Computed density of states near the Fermi level and Fermi velocity for crystals of space group I4/mmm

This table brings together 13 crystals of space group I4/mmm and reports their density of states near the Fermi level and Fermi velocity, which we compute with WC in FLEUR MaX-R8.1. The crystal structures rest on a relaxation with r2SCAN, carried out before the present calculations.

| crystal | DOS within 0.2 eV of the Fermi level (states/eV per atom) | mean Fermi velocity (×10⁵ m/s) |
|---|---|---|
| AlAg2 | 0.22 | 11.8 |
| LiAu3 | 0.23 | 11.0 |
| In2Pd | 0.24 | 11.2 |
| WGe2 | 0.28 | 4.6 |
| LiAg3 | 0.29 | 10.7 |
| InAg3 | 0.30 | 12.6 |
| LiCu3 | 0.30 | 8.8 |
| Au3Pt | 0.34 | 8.7 |
| NbNi3 | 0.42 | 4.0 |
| Zr2Cu | 0.64 | 3.9 |
| Zr2Pd | 0.71 | 4.1 |
| InNi3 | 1.38 | 1.8 |
| Rh | 1.51 | 5.2 |

The Fermi velocity and the density of states near the Fermi level mostly move in opposite directions in this table. Compare InAg3 with LiAu3: the Fermi velocity of InAg3, 12.6 ×10⁵ m/s, exceeds that of LiAu3, 11.0 ×10⁵ m/s, yet the density of states near the Fermi level of InAg3, 0.30 states/eV per atom, is higher than the 0.23 states/eV per atom of LiAu3. Down one group of the periodic table, with only one element changing, the density of states near the Fermi level falls at each step: LiCu3 0.30 states/eV per atom, LiAg3 0.29 states/eV per atom, LiAu3 0.23 states/eV per atom. Rh has the highest density of states near the Fermi level in the table, 1.51 states/eV per atom, and AlAg2 the lowest, 0.22 states/eV per atom.